This table collects calculated surface energy and density of states near the Fermi level for 17 films with (001) faces. The calculations were carried out in the unnamed plane-wave code with PBEsol.

```
crystal        crystal structure    film  surface energy (J/m²)  DOS within 0.2 eV of the Fermi level (states/eV per atom)
Mg2ZnSi2(001)               P2/c  10.0 Å                   0.81                                                       0.16
NiB(001)                    Cmcm  10.4 Å                   2.82                                                       0.28
CoNiSi4(001)                C2/m  19.3 Å                   2.03                                                       0.29
Ag(001)                      fcc   8.2 Å                   1.11                                                       0.29
LiCu2F5(001)                Cmcm  14.6 Å                   0.30                                                       0.32
NiSi(001)                  P2_13  13.4 Å                   1.05                                                       0.35
WSi2(001)                 I4/mmm  15.6 Å                   2.83                                                       0.36
LaC2(001)                 I4/mmm  16.3 Å                   0.93                                                       0.37
NbPSe(001)                  Immm  12.4 Å                   1.17                                                       0.41
Sn4S5(001)                  I4/m   8.3 Å                   0.29                                                       0.46
Ti2AlO5(001)                Cmcm   9.7 Å                   1.54                                                       0.57
MnSe2(001)                  Pa-3   8.7 Å                   0.73                                                       0.62
TiCr2S4(001)                C2/m  10.6 Å                   0.40                                                       0.70
Ga4Ru3(001)                 C2/m  14.3 Å                   1.61                                                       0.82
TiNiSi(001)                 Pnma   7.0 Å                   2.89                                                       1.03
Co3B(001)                   Pnma   8.7 Å                   3.06                                                       1.07
Co2Cu(001)                  P2/m  18.2 Å                   1.99                                                       1.08
```

The density of states near the Fermi level and the surface energy do not appear to be related in any obvious way here. The density of states near the Fermi level ranges from 0.16 states/eV per atom for Mg2ZnSi2(001) up to 1.08 states/eV per atom for Co2Cu(001). Taking the 3 crystals that contain cobalt on their own gives a mean density of states near the Fermi level of 0.81 states/eV per atom, while the rest of the table averages 0.48 states/eV per atom.